The table covers 7 films that contain lanthanum. Its columns give the electron affinity, surface energy and mean nearest-neighbour distance, as calculated with PBE in VASP 6.6.1.

```
crystal           crystal structure    film  electron affinity (eV)  surface energy (J/m²)  mean nearest-neighbour distance (Å)
NaCaLaI6(11-20)                P312   4.0 Å                    3.74                  0.161                                3.027
LaInO3(001)                    Pnma  11.5 Å                    3.42                  1.012                                2.213
La2ZnP2Te(11-20)              P-6m2   6.9 Å                    3.26                  0.621                                2.582
LaTaO4(010)                  Cmc2_1   7.5 Å                    3.06                  0.642                                2.031
KLaPdO3(100)                   C2/m   6.5 Å                    2.53                  0.502                                2.270
LaScO3(001)                    Pnma   8.6 Å                    1.90                  1.115                                2.129
LaLuO3(010)                  P2_1/m   7.5 Å                    1.42                  0.937                                2.180
```

The mean nearest-neighbour distance of NaCaLaI6(11-20) is 3.027 Å. This is the largest value in the table. The mean nearest-neighbour distance of LaTaO4(010) is the smallest, at 2.031 Å. The mean nearest-neighbour distance and the surface energy tend to move in opposite directions. A larger mean nearest-neighbour distance usually goes with a lower surface energy. Compare LaInO3(001) and LaTaO4(010). The mean nearest-neighbour distance is 2.213 Å for LaInO3(001) and 2.031 Å for LaTaO4(010). The surface energy is 1.012 J/m² for LaInO3(001) and 0.642 J/m² for LaTaO4(010). So LaInO3(001) has the larger mean nearest-neighbour distance but the higher surface energy.